### Crystals of space group R32 compared by mean nearest-neighbour distance, maximum zone-centre phonon frequency without LO shift and lattice parameter c

Values of mean nearest-neighbour distance, maximum zone-centre phonon frequency without LO shift and lattice parameter c were computed with GFN1-xTB in tblite for 7 crystals of space group R32. They are listed below.

```
crystal  mean nearest-neighbour distance (Å)  max. phonon at Γ, no LO shift (cm⁻¹)    c (Å)
Ru11Mo                                 2.681                                   193  26.3755
Ru11W                                  2.680                                   207  26.2783
NbRu11                                 2.679                                   224  26.2086
TaRu11                                 2.662                                   212  26.0808
B3PN2                                  1.535                                  1146  25.4651
B5SbN6                                 1.524                                  1526  19.4982
B6AsN5                                 1.512                                  1385  19.8479
```

- A higher maximum zone-centre phonon frequency without LO shift usually goes together with a smaller lattice parameter c in this table.
- NbRu11 has a higher maximum zone-centre phonon frequency without LO shift than TaRu11 (224 cm⁻¹ against 212 cm⁻¹), but its lattice parameter c is larger (26.2086 Å against 26.0808 Å).
- Averaged over the 3 crystals that contain boron, the lattice parameter c is 21.6037 Å, compared with 26.2358 Å for the remaining crystals.